## Band gap and lattice parameter c across crystals of space group R-3c

This table gives band gap and lattice parameter c for 7 crystals of space group R-3c. Calculations done in VASP 6.6.1 at the TPSS level. Mean atomic mass was taken from the chemical formula. No calculation involved.

```
crystal  band gap (eV)  c (Å)  mean atomic mass (u)
SrSnO3            1.87  14.00                    51
CsSrF3            6.79  16.55                    56
SrNbO3            0.00  13.98                    46
SrZrO3            3.79  14.23                    45
SrHfO3            4.22  14.14                    63
SrTiO3            2.00  13.59                    37
CaNbO3            0.00  13.64                    36
```

Most crystals here follow one pattern. The larger the lattice parameter c, the larger the band gap. A few break it. SrNbO3 and SrTiO3 go against this. Lattice parameter c: 13.98 Å for SrNbO3, 13.59 Å for SrTiO3. Band gap: 0.00 eV for SrNbO3, 2.00 eV for SrTiO3. So SrNbO3 has the larger lattice parameter c but the smaller band gap. Down the group, band gap goes up every step: SrTiO3 2.00 eV, SrZrO3 3.79 eV, SrHfO3 4.22 eV.